## Crystals that contain rubidium and their density, formation energy and mean nearest-neighbour distance

I ran 9 crystals that contain rubidium through MACE at the MACE-MPA-0 level. The table gives their density, formation energy and mean nearest-neighbour distance.

```
crystal	structure	density (g/cm³)	formation energy (eV/atom)	mean nearest-neighbour distance (Å)
RbScHf2O6	P4/mmm	6.37	-3.169	2.1282
RbPH2O4	P2_1/m	2.66	-2.002	1.4607
CsRbK2Br2N2O16	C222	2.74	-0.521	1.7725
RbKTa2O6	Amm2	7.22	-2.766	2.1476
RbKNb2O6	R3m	4.80	-2.561	2.0922
RbNbO3	Amm2	5.15	-2.525	2.1000
CsRbHgPdI6	P4_2/mmc	4.68	-0.907	3.0068
RbTe2O6	Fd-3m	4.96	-1.359	2.1371
RbLiTa2O6	Pmm2	6.88	-2.764	2.0370
```

If you sort by formation energy, the density mostly drops as you go. A higher formation energy tends to mean a lower density. It doesn't hold for every pair. CsRbHgPdI6 has a formation energy of -0.907 eV/atom and RbPH2O4 one of -2.002 eV/atom. Still, the density of CsRbHgPdI6 (4.68 g/cm³) is higher than that of RbPH2O4 (2.66 g/cm³).